Each row is one of 7 films that contain niobium. The columns give the work function and density of states near the Fermi level. These were calculated in SIESTA 5.4.2 with PBEsol. All structures had been relaxed with LDA first. That is a different method from the one used here.

```
crystal        crystal structure    film  work function (eV)  DOS within 0.2 eV of the Fermi level (states/eV per atom)
Nb2W2Mo(100)                C2/m  12.9 Å               3.280                                                       0.61
Ta3Nb2(001)                 C2/m  15.4 Å               3.378                                                       1.12
NbN(11-20)               WC type   5.8 Å               3.707                                                       0.57
NbAlN2(11-20)              P-3m1   4.3 Å               3.738                                                       0.41
NbAlRu2(110)              P4/mmm   8.7 Å               4.422                                                       0.52
NbSiC2(10-10)             P6_3mc  13.8 Å               4.632                                                       0.28
TiNbO4(100)                 Cmmm  13.1 Å               4.708                                                       0.47
```

The work function and the density of states near the Fermi level tend to move in opposite directions. A larger work function mostly goes with a lower density of states near the Fermi level. The tendency does not hold for Ta3Nb2(001) and Nb2W2Mo(100). The work function of Ta3Nb2(001) is larger (3.378 eV, against 3.280 eV for Nb2W2Mo(100)). Its density of states near the Fermi level is higher (1.12 states/eV per atom, against 0.61 states/eV per atom).